For 10 crystals with the cubic perovskite structure that contain fluorine, the mean nearest-neighbour distance and density were computed with SevenNet-l3i5. The program used was SevenNet 0.13.0. The table summarises the results. The mean atomic mass given in the table is not a result of the calculations. It follows directly from the chemical formula.

| crystal | mean atomic mass (u) | mean nearest-neighbour distance (Å) | density (g/cm³) |
|---|---|---|---|
| TlSnF3 | 76.0 | 2.5539 | 6.01 |
| CsCaF3 | 46.0 | 2.4802 | 3.97 |
| CsCdF3 | 60.5 | 2.4709 | 5.28 |
| KCdF3 | 41.7 | 2.4199 | 3.88 |
| KAgF3 | 40.8 | 2.3807 | 3.98 |
| RbZnF3 | 41.6 | 2.2659 | 4.71 |
| TlNiF3 | 64.0 | 2.2446 | 7.46 |
| KZnF3 | 32.3 | 2.2346 | 3.81 |
| BaLiF3 | 40.3 | 2.1977 | 5.00 |
| NaZnF3 | 29.1 | 2.1959 | 3.62 |

- Of the crystals in the table, TlSnF3 has the largest mean nearest-neighbour distance, 2.5539 Å, and NaZnF3 has the smallest, 2.1959 Å.
- Broadly speaking, the mean atomic mass increases with the mean nearest-neighbour distance in this set, so that a larger mean nearest-neighbour distance generally means a higher mean atomic mass.
- The trend does not hold for KCdF3 and TlNiF3. Although the mean nearest-neighbour distance of KCdF3 is larger (2.4199 Å compared with 2.2446 Å), its mean atomic mass of 41.7 u is lower than the 64.0 u of TlNiF3.
- The crystals TlNiF3 and KZnF3 agree closely in mean nearest-neighbour distance (2.2446 Å against 2.2346 Å) but differ markedly in mean atomic mass (64.0 u against 32.3 u).
- In the series NaZnF3 2.1959 Å, KZnF3 2.2346 Å, RbZnF3 2.2659 Å, a single element is replaced by the next one down its group, and each replacement raises the mean nearest-neighbour distance.